Crystals of space group Pmm2 that contain phosphorus: computed mean nearest-neighbour distance, minimum direct gap and effective hole mass

The table below lists mean nearest-neighbour distance, minimum direct gap and effective hole mass for 11 crystals of space group Pmm2 that contain phosphorus, all calculated with PBE in VASP.

\begin{tabular}{lrrr}
\hline
crystal & mean nearest-neighbour distance (Å) & minimum direct gap (eV) & hole mass (mₑ) \\
\hline
AlIn3As2P2 & 2.55 & 0.369 & 0.08 \\
Ba2Li2AsP & 2.85 & 0.635 & 0.18 \\
Sr2Li2AsP & 2.75 & 0.693 & 0.55 \\
SrHgPCl & 2.75 & 0.814 & 1.08 \\
AlIn3P4 & 2.48 & 0.960 & 0.18 \\
Al3Ga3P5N & 2.30 & 1.151 & 0.29 \\
Al3InAs2P2 & 2.45 & 1.340 & 0.25 \\
Al6AsP5 & 2.39 & 1.440 & 0.43 \\
Al3Ga3As2P4 & 2.41 & 1.447 & 0.23 \\
Al3AsP2 & 2.40 & 1.454 & 0.42 \\
AlGa3P4 & 2.38 & 1.697 & 0.24 \\
\hline
\end{tabular}

Of all the crystals listed, Ba2Li2AsP has the largest mean nearest-neighbour distance (2.85 Å) and Al3Ga3P5N the smallest (2.30 Å). In most cases a larger mean nearest-neighbour distance goes along with a smaller minimum direct gap. The trend breaks for Al3Ga3As2P4 and Al3Ga3P5N. With 2.41 Å against 2.30 Å, the mean nearest-neighbour distance of Al3Ga3As2P4 is larger, while its minimum direct gap of 1.447 eV is larger than the 1.151 eV of Al3Ga3P5N.

Whether all of these crystals can be made is not something these calculations reveal, and some of them have only been described on paper.